For 9 crystals that contain tin, the table gives minimum direct gaps as calculated with PBE in SIESTA 5.4.2. The mean atomic mass needs no calculation of the crystal, since the formula fixes it.

| crystal | minimum direct gap (eV) | mean atomic mass (u) |
|---|---|---|
| HfSn3O8 (P-4m2) | 1.1 | 55.22 |
| SrLa2SnO6 (R32) | 1.7 | 58.01 |
| ZnSnO2 (Imma) | 1.9 | 54.02 |
| HfSnO4 (I4_1md) | 1.9 | 60.20 |
| MgSnO2 (Imma) | 2.0 | 43.75 |
| Mg2HfSnO6 (I4/m) | 2.1 | 44.18 |
| Mg4SiGe2SnN8 (P1) | 2.3 | 31.33 |
| HfSnO4 (C2/m) | 2.4 | 60.20 |
| ScTaSn2O6 (Amm2) | 2.5 | 55.93 |

Of the crystals in the table, ScTaSn2O6 has the largest minimum direct gap, 2.5 eV, and HfSn3O8 the smallest minimum direct gap, 1.1 eV. Across the table, the mean atomic mass and the minimum direct gap vary without a clear connection. With a mean atomic mass of 55.22 u and 55.93 u, HfSn3O8 and ScTaSn2O6 are close, but their minimum direct gap differs clearly, 1.1 eV against 2.5 eV.